Using VASP with HSEsol, we computed the band gap and electron affinity of 9 single layers. The table gives the values. We did not relax the structures again. They had been relaxed earlier with LDA.

```
crystal,band gap (eV),electron affinity (eV)
SbSBr,0.93,5.347
ZrSnS4,1.01,6.124
HfSnS4,1.04,6.098
Cd2SeS,1.18,4.399
Sn2SeS,1.50,3.109
Ge2SeS,1.51,3.095
Pb2SeS,1.81,2.852
WMoSe4,2.10,3.572
NbReW2S8,2.34,4.033
```

On the whole, the band gap tended to be smaller where the electron affinity was larger. Comparing NbReW2S8 with Ge2SeS gave an exception. NbReW2S8 had a larger electron affinity, 4.033 eV against 3.095 eV, and still a band gap that was larger, 2.34 eV against 1.51 eV. Averaged over the 3 crystals that contain tin, the band gap was 1.18 eV. For the remaining crystals the mean was 1.65 eV.